**Computed mean nearest-neighbour distance, maximum zone-centre phonon frequency without LO shift and minimum optical phonon frequency in crystals that contain ruthenium**

The mean nearest-neighbour distance, maximum zone-centre phonon frequency without LO shift and minimum optical phonon frequency shown below were computed for 9 crystals that contain ruthenium using MACE-MPA-0 in MACE 0.3.16.

<table>
<tr><th>crystal</th><th>mean nearest-neighbour distance (Å)</th><th>max. phonon at Γ, no LO shift (cm⁻¹)</th><th>min. optical phonon at Γ (cm⁻¹)</th></tr>
<tr><td>PtRu (P4/mmm)</td><td>2.74</td><td>158.3</td><td>142.97</td></tr>
<tr><td>NiRu2 (fluorite)</td><td>2.43</td><td>244.3</td><td>125.95</td></tr>
<tr><td>RuMoSi2Ge2 (Amm2)</td><td>2.58</td><td>308.7</td><td>115.28</td></tr>
<tr><td>CoRu (NiAs type)</td><td>2.58</td><td>213.8</td><td>109.74</td></tr>
<tr><td>NiPtRu2Si4 (Pm)</td><td>2.39</td><td>403.6</td><td>97.18</td></tr>
<tr><td>TaCoRu2 (P4/mmm)</td><td>2.70</td><td>179.8</td><td>90.92</td></tr>
<tr><td>Ca2ScRuO6 (C2/m)</td><td>2.06</td><td>725.0</td><td>88.45</td></tr>
<tr><td>Ta3GaRu2 (P4/mmm)</td><td>2.76</td><td>178.1</td><td>61.50</td></tr>
<tr><td>Zn2FeRu3Pb2 (I4mm)</td><td>2.66</td><td>189.7</td><td>-27.38</td></tr>
</table>

The mean nearest-neighbour distance ranges from 2.06 Å for Ca2ScRuO6 to 2.76 Å for Ta3GaRu2. On the whole, the maximum zone-centre phonon frequency without LO shift is lower where the mean nearest-neighbour distance is larger, although the trend is not strict. Among the departures from this tendency is RuMoSi2Ge2. Its mean nearest-neighbour distance of 2.58 Å exceeds the 2.43 Å of NiRu2, whereas its maximum zone-centre phonon frequency without LO shift (308.7 cm⁻¹) is higher than the 244.3 cm⁻¹ found for NiRu2.

When reading the phonon frequencies in this table, it helps to recall that a negative value marks an imaginary frequency. This tells us that the structure would not remain stable in this form. These results do not establish that each crystal can actually be made. Some of the structures considered exist only on paper.